### Calculated work function and density of states near the Fermi level for films with (110) faces

Here are 9 films with (110) faces with their work function and density of states near the Fermi level. The values come from LDA calculations run in GPAW 26.7.0. The crystal structures were relaxed with PBE beforehand.

```
crystal          crystal structure                     film  work function (eV)  DOS within 0.2 eV of the Fermi level (states/eV per atom)
Nb(110)                        bcc                   11.7 Å                 4.8                                                       1.42
Ta(110)                        bcc                    7.0 Å                 5.0                                                       1.36
AlCo(110)                CsCl type                    6.0 Å                 5.1                                                       0.95
YCu(110)                         –    7 Å, Y at the surface                 3.4                                                       0.92
Al3Rh(110)                  P4/mmm                    4.0 Å                 4.6                                                       0.61
TaNi2(110)                       –  11 Å, Ni at the surface                 5.0                                                       0.58
HfTiSi2Ge2(110)               F222                    8.7 Å                 4.3                                                       0.54
CuAu(110)                   P4/mmm                    4.0 Å                 5.4                                                       0.34
TiC(110)                 rock salt                   15.3 Å                 4.3                                                       0.33
```

Density of states near the Fermi level and work function show no clear connection in this set of crystals. Of all the crystals here, TiC(110) has the lowest density of states near the Fermi level, 0.33 states/eV per atom, and Nb(110) the highest, 1.42 states/eV per atom.